This brief covers 17 films that contain zinc. The mean nearest-neighbour distance and surface energy in the table come from my PET-MAD-S 1.6 calculations in UPET.

| crystal | crystal structure | film | mean nearest-neighbour distance (Å) | surface energy (J/m²) |
|---|---|---|---|---|
| ZnHgSe2(10-10) | P6_3mc | 7.2 Å | 2.4586 | 0.287 |
| ZnSiO3(11-20) | R-3 | 9.5 Å | 1.7663 | 1.352 |
| ZnTe(110) | zinc blende | 8.7 Å | 2.5990 | 0.353 |
| CaZnF4(001) | I4_1/a | 11.2 Å | 1.9774 | 0.622 |
| Zn2CdSeS2(100) | I-4m2 | 9.9 Å | 2.3637 | 0.464 |
| ZnSnTeC(11-20) | R3m | 5.6 Å | 2.1320 | −0.409 |
| Zn2Al3(010) | Immm | 21.3 Å | 2.7645 | 1.077 |
| Mg4ZnS5(100) | C2/m | 10.6 Å | 2.3982 | 1.262 |
| MgZn3CdSe5(11-20) | R3m | 8.2 Å | 2.4366 | 0.389 |
| Ca2ZnAg(010) | Amm2 | 6.1 Å | 2.8748 | 0.748 |
| Zn4CdTeSe4(11-20) | R3m | 6.1 Å | 2.4521 | 0.358 |
| CdZnS2(11-20) | P3m1 | 7.9 Å | 2.3355 | 0.382 |
| Zn5Te4Se(11-20) | R3m | 6.4 Å | 2.5413 | 0.374 |
| ZnGeAs2(11-20) | R3m | 6.0 Å | 2.3914 | 0.678 |
| ZnCdTe2(11-20) | R3m | 6.6 Å | 2.6543 | 0.320 |
| ZnSe(10-10) | wurtzite | 6.9 Å | 2.3739 | 0.385 |
| Zn2AsI(11-20) | P3m1 | 4.2 Å | 2.4194 | 0.243 |

ZnSiO3(11-20) has the highest surface energy here (1.352 J/m²), while ZnSnTeC(11-20) has the lowest (−0.409 J/m²). Sorting by mean nearest-neighbour distance does not bring the surface energy into any recognisable order.